The table lists the volume per atom and density of 9 crystals that contain aluminium, all calculated with PBEsol in VASP.

```
crystal     structure  volume per atom (Å³)  density (g/cm³)
K2AlIn          F-43m                  28.7            3.187
AlIn4As4P          Cm                  26.4            5.132
Al3BSb4          Pmm2                  25.2            4.766
Al5GaAs6         P31m                  22.9            3.955
AlCuAs2P2          C2                  18.5            4.518
Zn3Al6In           P1                  16.7            4.711
Al2Ga2AsN3         Pm                  13.4            4.821
Al4NiCu3           R3                  12.9            5.732
Ta3Al3C5           Cm                  11.2            9.216
```

The density spans from 3.187 g/cm³ for K2AlIn to 9.216 g/cm³ for Ta3Al3C5. The table shows a tendency for the volume per atom to drop as the density rises. An exception appears between AlIn4As4P (density 5.132 g/cm³, volume per atom 26.4 Å³) and AlCuAs2P2 (density 4.518 g/cm³, volume per atom 18.5 Å³). The density is higher for AlIn4As4P, but its volume per atom is larger. AlIn4As4P is denser than AlCuAs2P2 although its volume per atom is larger. The reason is that its atoms are heavier on average: 81.69 u against 50.39 u. With densities of 4.766 g/cm³ and 4.821 g/cm³, Al3BSb4 and Al2Ga2AsN3 are close in density. Their volumes per atom differ clearly, at 25.2 Å³ and 13.4 Å³.